Crystals that contain oxygen: calculated Poisson's ratio, minimum direct gap, effective electron mass and elastic constant C44

We calculate the Poisson's ratio, minimum direct gap, effective electron mass and elastic constant C44 of 14 crystals that contain oxygen with PBEsol in the unnamed plane-wave code, and the table below gives the results.

| crystal | structure | Poisson's ratio | minimum direct gap (eV) | electron mass (mₑ) | C44 (GPa) |
|---|---|---|---|---|---|
| HfO2 | P4_2/nmc | 0.345 | 4.653 | 0.9 | 24.24 |
| AlGaO3 | R3c | 0.273 | 3.992 | 0.3 | 109.20 |
| ScAl2InO6 | R3 | 0.269 | 3.529 | 0.4 | 97.05 |
| LiAgB2O4 | I-4 | 0.319 | 3.353 | 0.5 | 71.19 |
| Sr2ScNbO6 | Fm-3m | 0.253 | 2.772 | 0.6 | 82.62 |
| Sc3ZnGaCdO8 | R3m | 0.330 | 2.683 | 0.3 | 51.06 |
| Sn2Sb2O7 | Fd-3m | 0.308 | 2.261 | 0.4 | 69.52 |
| YGa2InO6 | P-3m1 | 0.318 | 2.218 | 0.3 | 98.49 |
| MgGaInO4 | R3m | 0.330 | 2.210 | 0.2 | 67.16 |
| Ca2SiGeO6 | Fm-3m | 0.225 | 2.132 | 0.3 | 166.41 |
| ScAuO2 | R-3m | 0.367 | 1.794 | 0.4 | 19.09 |
| HfSnO3 | cubic perovskite | 0.294 | 1.694 | 0.2 | 63.29 |
| KAgO | I4/mmm | 0.310 | 1.688 | 0.5 | 8.86 |
| CdSnO3 | R3c | 0.308 | 0.763 | 0.2 | 72.15 |

We see elastic constant C44 and Poisson's ratio move in opposite directions in most rows: a crystal with a higher elastic constant C44 usually has a lower Poisson's ratio. YGa2InO6 and HfSnO3 go against this tendency: YGa2InO6 has the higher elastic constant C44 (98.49 GPa against 63.29 GPa), yet its Poisson's ratio is higher, 0.318 against 0.294. ScAuO2 has the highest Poisson's ratio in the table, 0.367, and Ca2SiGeO6 has the lowest Poisson's ratio, 0.225.